This table covers 15 films that contain chromium. It shows the surface energy and mean nearest-neighbour distance of each. The values were computed with PET-OMat-S, using UPET 0.3.1.

```
crystal,crystal structure,film,surface energy (J/m²),mean nearest-neighbour distance (Å)
CrFe4(100),C2/m,17.2 Å,2.8,2.406
Nb2Cr2CN(010),P2_1/m,4.6 Å,2.7,1.999
CrWMo2N4(11-20),P-3m1,4.2 Å,2.1,2.034
HfCrW2N2(110),P4mm,8.6 Å,1.7,2.099
CrN(110),rock salt,8.6 Å,1.5,1.945
Cr2In(110),I4/mmm,8.5 Å,1.3,2.542
TaCrN2(010),Cm,6.2 Å,1.3,1.978
CrAuO2(11-20),R-3m,9.1 Å,1.2,1.994
CrAu4(110),I4/m,9.3 Å,1.0,2.801
VCr2Te4(001),C2/m,18.4 Å,0.8,2.692
NaCrSe2(11-20),R-3m,7.4 Å,0.6,2.574
TaCrO4(010),Cmmm,6.6 Å,0.5,1.958
CrNiTe2(11-20),P-3m1,6.0 Å,0.5,2.578
Sr3CrN3(0001),P6_3/m,13.0 Å,0.5,2.106
CaCrO4(110),I4_1/amd,10.4 Å,0.4,1.776
```

No clear link between the mean nearest-neighbour distance and the surface energy appears in this table. The mean surface energy is 0.7 J/m² for the 3 crystals that contain oxygen. It is 1.4 J/m² for the others.